**Computed maximum zone-centre phonon frequency without LO shift, elastic constant C44 and formation energy of crystals of four elements**

Calculations with MACE-MPA-0 in MACE 0.3.16 provided the maximum zone-centre phonon frequency without LO shift, elastic constant C44 and formation energy of the 7 crystals of four elements collected in the following table.

| crystal | structure | max. phonon at Γ, no LO shift (cm⁻¹) | C44 (GPa) | formation energy (eV/atom) |
|---|---|---|---|---|
| AlGaB2N4 | P-42m | 861.6 | 170 | -0.793 |
| ZrHfSn2O6 | R3m | 734.8 | 36 | -2.641 |
| SrMgPt6O8 | Pm-3 | 509.8 | 54 | -1.082 |
| CoNiSi2Sb2 | R3m | 271.8 | 41 | -0.067 |
| CaCd2SbP | P3m1 | 194.3 | 21 | -0.492 |
| HfNbSiC | R3m | 497.4 | 68 | -0.620 |
| Ba3ZrHf2O9 | P-3m1 | 745.9 | 99 | -3.478 |

Of all the entries, AlGaB2N4 shows the highest elastic constant C44 (170 GPa), while CaCd2SbP shows the lowest elastic constant C44 (21 GPa). The maximum zone-centre phonon frequency without LO shift and the elastic constant C44 vary largely in the same direction: a higher maximum zone-centre phonon frequency without LO shift usually coincides with a higher elastic constant C44.

ZrHfSn2O6 and HfNbSiC do not follow the tendency. The maximum zone-centre phonon frequency without LO shift is 734.8 cm⁻¹ for ZrHfSn2O6 and 497.4 cm⁻¹ for HfNbSiC, so higher for ZrHfSn2O6, while the elastic constant C44 of ZrHfSn2O6 (36 GPa) is lower than that of HfNbSiC (68 GPa). For ZrHfSn2O6 the maximum zone-centre phonon frequency without LO shift is 734.8 cm⁻¹ and for Ba3ZrHf2O9 it is 745.9 cm⁻¹, almost the same value, while the elastic constant C44 amounts to 36 GPa for the former and 99 GPa for the latter.